The table below lists the volume per atom, density and minimum direct gap of 9 crystals of space group Pmmn, all calculated with PBE in GPAW.

| crystal | volume per atom (Å³) | density (g/cm³) | minimum direct gap (eV) |
|---|---|---|---|
| MgZnO2 | 9.9 | 5.114 | 2.065 |
| ZrHfO4 | 11.4 | 8.113 | 4.204 |
| CaTi2O5 | 13.4 | 3.339 | 3.045 |
| CaCdF4 | 13.8 | 4.574 | 4.203 |
| CsNa2BO3 | 15.0 | 3.757 | 3.387 |
| ZrHfS4 | 20.7 | 5.332 | 0.830 |
| ZrHfSe4 | 24.1 | 6.734 | 0.288 |
| V2S5 | 28.4 | 2.190 | 0.598 |
| Pb2SeS | 28.5 | 7.662 | 0.391 |

The minimum direct gap is largest for ZrHfO4 (4.204 eV) and smallest for ZrHfSe4 (0.288 eV). As a general tendency, where the minimum direct gap is larger, the volume per atom is smaller.

This does not hold for every pair. Although the minimum direct gap of CaCdF4 (4.203 eV) is larger than that of MgZnO2 (2.065 eV), the volume per atom of CaCdF4 is larger: 13.8 Å³ against 9.9 Å³. A tidy trend appears in ZrHfO4 4.204 eV, ZrHfS4 0.830 eV, ZrHfSe4 0.288 eV, where the minimum direct gap goes down with each step down the group.